Change in volume per atom, distance to the site's neighbours and substitution energy of point defects in crystals that contain cobalt

The table lists 8 point defects in crystals that contain cobalt with their change in volume per atom, distance to the site's neighbours and substitution energy. All values were calculated with MACE-MPA-0 in MACE.

```
crystal     crystal structure                      defect  change in volume (%)  mean distance to neighbours (Å)  substitution energy (eV)
AlCo                     R-3m  Ga-doped, cell of 32 atoms                 1.446                            2.638                      0.34
Al2CoNi3                 P4mm  Ga-doped, cell of 24 atoms                 0.218                            2.459                      0.53
CoSi                    P2_13  Pd-doped, cell of 32 atoms                 1.779                            2.595                      0.84
MnAlCoSi                F-43m  As-doped, cell of 32 atoms                 1.032                            2.465                      1.37
HfCo2Sn               Heusler  Pd-doped, cell of 32 atoms                 1.376                            2.752                     −0.19
CoSi2                fluorite  Mn-doped, cell of 24 atoms                 0.204                            2.350                      0.93
Al8CoCuRu2             P4/mmm  Pd-doped, cell of 48 atoms                 0.155                            2.562                      0.52
Co                        hcp  Re-doped, cell of 36 atoms                 0.703                            2.518                      0.40
```

Pd-doped HfCo2Sn has the largest distance to the site's neighbours in the table, 2.752 Å. Mn-doped CoSi2 has the smallest, 2.350 Å. The substitution energy and the distance to the site's neighbours tend to move in opposite ways. A higher substitution energy usually comes with a smaller distance to the site's neighbours. Among the departures from this tendency is Pd-doped CoSi. Its substitution energy of 0.84 eV exceeds the 0.40 eV of Re-doped Co, whereas its distance to the site's neighbours (2.595 Å) is larger than the 2.518 Å found for Re-doped Co. All defects here carry no charge. The energies assume that atoms are exchanged with the pure elements.